For each of 10 crystals that contain oxygen, the table records the longitudinal speed of sound, maximum zone-centre phonon frequency without LO shift and shear modulus as calculated with MACE-MPA-0 in MACE 0.3.16.

```
crystal,structure,longitudinal speed of sound (km/s),"max. phonon at Γ, no LO shift (cm⁻¹)",shear modulus (GPa)
KSn2BiO6,Fm-3m,6.169,820,82.5
Sr2HfSiO6,Fm-3m,7.104,795,114.5
K2NbBiO6,Fm-3m,6.545,746,84.8
LaSeO,Cmce,4.646,435,34.8
CaHfO2,R3m,3.921,464,18.1
LaAl2GaO6,R3,7.187,713,80.0
Y2Si2O7,C2/m,7.348,1030,57.6
Sc2SnPbO6,R-3,5.891,637,55.0
HfGa4O8,C2/m,6.025,749,62.4
Ba2TiPbO6,P4mm,5.202,685,60.2
```

The longitudinal speed of sound ranges from 3.921 km/s for CaHfO2 to 7.348 km/s for Y2Si2O7. There is a general tendency for the longitudinal speed of sound to be higher in crystals with a higher maximum zone-centre phonon frequency without LO shift. One exception is KSn2BiO6: its maximum zone-centre phonon frequency without LO shift of 820 cm⁻¹ is higher than the 713 cm⁻¹ of LaAl2GaO6, but its longitudinal speed of sound, 6.169 km/s, is lower than that of LaAl2GaO6, 7.187 km/s.